**Surface energy and mean nearest-neighbour distance of films with (11-20) faces: calculated values**

The values in the table are the surface energy and mean nearest-neighbour distance of 13 films with (11-20) faces, each calculated with vdW-DF-cx in SIESTA.

```
crystal           crystal structure   film  surface energy (J/m²)  mean nearest-neighbour distance (Å)
Li(11-20)                      R-3m  7.7 Å                    0.6                                3.013
GaInTe2(11-20)                 R-3m  8.5 Å                    0.4                                2.840
KCaCO3F(11-20)                P-6m2  5.2 Å                    0.6                                1.790
SrCd2SbP(11-20)                P3m1  6.8 Å                    0.8                                2.768
LiCrSeS(11-20)                  R3m  7.2 Å                    1.1                                2.389
CuAg(11-20)                    R-3m  5.5 Å                    1.6                                2.577
InGaZnO4(11-20)                 R3m  8.2 Å                    1.3                                1.965
LiAgCl2(11-20)                  R3m  6.0 Å                    0.3                                2.411
CuIr(11-20)                    R-3m  6.7 Å                    3.1                                2.556
LiCl(11-20)                wurtzite  9.8 Å                    0.4                                2.370
InBP2(11-20)                    R3m  3.7 Å                    0.4                                2.075
Al2CuAgO4(11-20)              P-6m2  4.4 Å                    1.9                                1.851
InCuO2(11-20)                   R3m  7.0 Å                    1.0                                1.984
```

There was no obvious pattern connecting the mean nearest-neighbour distance to the surface energy in this set. Among these crystals, Li(11-20) had the largest mean nearest-neighbour distance, at 3.013 Å, and KCaCO3F(11-20) the smallest, at 1.790 Å. Similar mean nearest-neighbour distances did not mean similar surface energies: CuAg(11-20) and CuIr(11-20) had 2.577 Å and 2.556 Å, but 1.6 J/m² and 3.1 J/m².